Mean nearest-neighbour distance, work function and surface energy of films with (010) faces

Using Quantum ESPRESSO at the PBEsol level, the mean nearest-neighbour distance, work function and surface energy were computed for 18 films with (010) faces, and the table below reports them.

| crystal | crystal structure | film | mean nearest-neighbour distance (Å) | work function (eV) | surface energy (J/m²) |
|---|---|---|---|---|---|
| Ta3CN2(010) | Amm2 | 9.0 Å | 2.0354 | 4.7 | 3.81 |
| Pb6Te3Se2S(010) | C2/m | 6.6 Å | 2.9809 | 4.4 | 0.53 |
| YPt(010) | Pnma | 6.7 Å | 2.8153 | 3.8 | 1.50 |
| PtIr3(010) | Pmmn | 7.7 Å | 2.6501 | 5.7 | 3.04 |
| Ru2P(010) | Pnma | 7.7 Å | 2.3137 | 5.0 | 2.44 |
| La2HgSi2Pb(010) | Imm2 | 9.1 Å | 2.7454 | 3.2 | 0.73 |
| CoNiSi(010) | Pnma | 5.5 Å | 2.2686 | 5.0 | 2.64 |
| TaNbN2(010) | Pmm2 | 10.3 Å | 2.1519 | 4.3 | 3.34 |
| LiTaO3(010) | Cmcm | 15.0 Å | 1.8781 | 5.4 | 3.17 |
| TiAs2(010) | Pnnm | 3.3 Å | 2.4451 | 4.3 | 1.03 |
| Y3Ru(010) | Pnma | 4.5 Å | 2.6972 | 2.8 | 0.99 |
| NiGe(010) | Pnma | 6.9 Å | 2.3206 | 4.7 | 1.73 |
| Ta3NbC4(010) | C2/m | 7.9 Å | 2.1375 | 4.1 | 3.65 |
| ZrHf2Ti2N5(010) | Imm2 | 4.4 Å | 2.1347 | 2.9 | 1.61 |
| Fe2Co2NiPt(010) | Amm2 | 5.5 Å | 2.4682 | 4.9 | 2.71 |
| HfTaNbC3(010) | Imm2 | 9.0 Å | 2.1602 | 3.5 | 1.75 |
| NiPdGe2(010) | Pmc2_1 | 6.0 Å | 2.4106 | 4.3 | 1.67 |
| In2Cu(010) | C2/m | 6.9 Å | 2.5683 | 4.3 | 0.61 |

Looking at the mean nearest-neighbour distance column, Pb6Te3Se2S(010) stands at the top with 2.9809 Å, whereas LiTaO3(010), at 1.8781 Å, has the smallest mean nearest-neighbour distance of the table. Comparing the columns shows that a smaller mean nearest-neighbour distance mostly accompanies a higher surface energy, even if the pattern has exceptions. One exception is PtIr3(010) compared with ZrHf2Ti2N5(010). Although the surface energy of PtIr3(010) is higher, at 3.04 J/m² against 1.61 J/m², its mean nearest-neighbour distance of 2.6501 Å is larger than the 2.1347 Å of ZrHf2Ti2N5(010).